# Results for crystals of two elements: elastic constant C44 and Young's modulus

For 10 crystals of two elements, the elastic constant C44 and Young's modulus were calculated with PET-MAD-S 1.6 in UPET. The values are collected in the following table.

| crystal | structure | C44 (GPa) | Young's modulus (GPa) |
|---|---|---|---|
| WO3 | ReO3 type | 63.45 | 299.21 |
| MgAl7 | R-3m | 36.86 | 96.28 |
| Ta3Pd2 | I4/mmm | 94.21 | 132.23 |
| InC | rock salt | 50.63 | 159.03 |
| PtBi2 | I4/mmm | 2.40 | 14.96 |
| TiAl5 | P-3m1 | 14.14 | 63.87 |
| Li3Zn | Fm-3m | 17.57 | 19.76 |
| Ta4Cu3 | P6/mmm | 93.24 | 263.36 |
| GaAs | wurtzite | 33.18 | 99.80 |
| CaCl2 | fluorite | 6.74 | 40.84 |

- The table shows a tendency for the elastic constant C44 to be higher in crystals whose Young's modulus is higher.
- One counterexample is WO3, whose Young's modulus of 299.21 GPa is higher than that of Ta3Pd2 (132.23 GPa). Its elastic constant C44 of 63.45 GPa is nevertheless lower than the 94.21 GPa found for Ta3Pd2.
- Among these crystals, WO3 has the highest Young's modulus, at 299.21 GPa, and PtBi2 the lowest, at 14.96 GPa.